The table below lists the change in volume per atom and distance to the site's neighbours of 13 palladium-doped crystals, calculated with MACE-MPA-0 in MACE.

```
crystal,crystal structure,defect,change in volume (%),mean distance to neighbours (Å)
AuSb2,Pa-3,"Pd-doped, cell of 24 atoms",-1.12,2.736
Pt2Si,P31m,"Pd-doped, cell of 27 atoms",-0.33,2.828
Al2Pt,antifluorite,"Pd-doped, cell of 24 atoms",-0.08,2.574
W,bcc,"Pd-doped, cell of 32 atoms",-0.02,2.782
ZnTe,wurtzite,"Pd-doped, cell of 36 atoms",0.11,2.670
Cu2O,Pn-3m,"Pd-doped, cell of 48 atoms",0.42,2.033
Al2CuRu,Cmme,"Pd-doped, cell of 32 atoms",0.75,2.723
KY2CuS4,Cmcm,"Pd-doped, cell of 32 atoms",0.83,2.470
Fe,bcc,"Pd-doped, cell of 32 atoms",1.00,2.560
Fe3Ni13,P-6m2,"Pd-doped, cell of 48 atoms",1.03,2.561
Ti2GaCuO6,R3,"Pd-doped, cell of 40 atoms",1.39,2.269
HfNi2,cubic Laves,"Pd-doped, cell of 24 atoms",1.46,2.533
Li2HfWO6,R3,"Pd-doped, cell of 40 atoms",2.60,2.297
```

As a rule, the change in volume per atom goes down as the distance to the site's neighbours goes up, though not in every case. Pd-doped Fe3Ni13 and Pd-doped Cu2O go against this: Pd-doped Fe3Ni13 has a distance to the site's neighbours of 2.561 Å and Pd-doped Cu2O one of 2.033 Å, but the change in volume per atom is 1.03 % for Pd-doped Fe3Ni13 and 0.42 % for Pd-doped Cu2O, so that of Pd-doped Fe3Ni13 is larger. For the 3 crystals that contain oxygen, the mean change in volume per atom is 1.47 %, while the other crystals average 0.36 %. With a distance to the site's neighbours of 2.736 Å, Pd-doped AuSb2 is very close to Pd-doped Al2CuRu at 2.723 Å. In change in volume per atom, however, the two are well apart, at -1.12 % and 0.75 %.